### Table of maximum gap near the Fermi level and distance to the site's neighbours: point defects in crystals that contain tungsten

Below are the maximum gap near the Fermi level and distance to the site's neighbours for 8 point defects in crystals that contain tungsten. All values are my own calculations, done with GFN1-xTB in tblite 0.8.0.

```
crystal   crystal structure                                                               defect  max. gap near the Fermi level (eV)  mean distance to neighbours (Å)
WMoSe2S2                R3m                                           Sb-doped, cell of 24 atoms                                 0.3                           2.7549
WSeS                      –                                                      8.33% Bi, sheet                                 1.5                           2.8656
W3MoS8                 Pmm2                                           Se-doped, cell of 24 atoms                                 1.5                           2.5410
WSe2                      –                                     P-doped, sheet, cell of 36 atoms                                 2.0                           2.4603
W3Se2S4                P3m1                                           Cl-doped, cell of 36 atoms                                 1.2                           2.5965
WMoSe4                P-3m1                                            P-doped, cell of 36 atoms                                 0.4                           2.4614
WS2                P6_3/mmc  V-doped, +2.4% biaxial strain in the (0001) plane, cell of 24 atoms                                 0.6                           2.3836
WMoS4                 P-6m2                     25% Sc, −0.5% biaxial strain in the (0001) plane                                 0.2                           2.3997
```

There is no clear tendency linking distance to the site's neighbours and maximum gap near the Fermi level among these entries. The distance to the site's neighbours is almost equal for P-doped WSe2 and P-doped WMoSe4, 2.4603 Å against 2.4614 Å, yet the maximum gap near the Fermi level differs clearly, 2.0 eV against 0.4 eV.